The table below lists the volume per atom, formation energy and net spin moment per atom of 6 crystals of space group P2_1/c. All values were calculated with PBEsol in the unnamed plane-wave code.

```
crystal  volume per atom (Å³)  formation energy (eV/atom)  net moment per atom (μB)
NbVO4                   10.79                       -2.56                       0.3
NbVSe4                  19.89                       -0.65                       0.3
HfVSe4                  21.32                       -0.85                       0.2
HfVO4                   11.02                       -2.90                       0.2
HfVS4                   18.62                       -1.11                       0.2
Na2CuF4                 12.28                       -2.22                       0.1
```

Looking down the table, one sees that the formation energy mostly follows the volume per atom: crystals with a larger volume per atom usually have a higher formation energy. HfVSe4 is an exception to this trend: its volume per atom is larger than that of NbVSe4 (21.32 Å³ against 19.89 Å³), yet its formation energy is lower (-0.85 eV/atom against -0.65 eV/atom). The formation energy is highest for NbVSe4 (-0.65 eV/atom) and lowest for HfVO4 (-2.90 eV/atom).